Below are the calculated mean nearest-neighbour distance, elastic constant C33, formation energy and transverse speed of sound of 14 crystals that contain tellurium. All values were obtained with PET-OMAD-S+D3(BJ) in UPET.

| crystal | mean nearest-neighbour distance (Å) | C33 (GPa) | formation energy (eV/atom) | transverse speed of sound (km/s) |
|---|---|---|---|---|
| Zn6TeSe3S2 (P3m1) | 2.374 | 126.2 | -0.61 | 2.3 |
| Zn3TeSe2 (P6_3mc) | 2.443 | 120.3 | -0.48 | 2.1 |
| Zn5CdTe3Se3 (P3m1) | 2.494 | 112.2 | -0.40 | 1.9 |
| Zn3Te2S (P3m1) | 2.446 | 111.8 | -0.44 | 2.2 |
| Mg2Cd2TeS3 (R3m) | 2.482 | 88.0 | -0.94 | 1.9 |
| Cd6TeSe3S2 (P3m1) | 2.571 | 86.1 | -0.49 | 1.6 |
| Cd3Te2S (P3m1) | 2.635 | 80.0 | -0.36 | 1.6 |
| Mg6TeSe3S2 (P3m1) | 2.505 | 73.8 | -1.19 | 2.0 |
| Mg2ZnCdTe4 (P3m1) | 2.696 | 73.6 | -0.51 | 1.6 |
| GaAg2BTe4 (I-4) | 2.424 | 69.5 | 0.07 | 1.7 |
| InCuTe2 (I-42d) | 2.591 | 68.2 | -0.12 | 1.7 |
| AsPTe2Se (R3m) | 2.710 | 67.1 | -0.01 | 2.0 |
| In4GeSb2Te (I-42m) | 2.673 | 59.2 | -0.01 | 1.7 |
| Mg5Te3Se2 (I-4m2) | 2.636 | 51.0 | -0.91 | 1.7 |

Zn6TeSe3S2 shows the highest elastic constant C33, 126.2 GPa, while Mg5Te3Se2 shows the lowest elastic constant C33, 51.0 GPa. Across the table, the elastic constant C33 generally falls as the mean nearest-neighbour distance rises. The tendency does not hold for Zn5CdTe3Se3 and GaAg2BTe4. Although Zn5CdTe3Se3 has the larger mean nearest-neighbour distance, 2.494 Å compared with 2.424 Å, its elastic constant C33 of 112.2 GPa is higher than the 69.5 GPa of GaAg2BTe4. The mean nearest-neighbour distance of Zn5CdTe3Se3 (2.494 Å) is close to that of Mg6TeSe3S2 (2.505 Å), whereas the elastic constant C33 differs markedly, at 112.2 GPa and 73.8 GPa.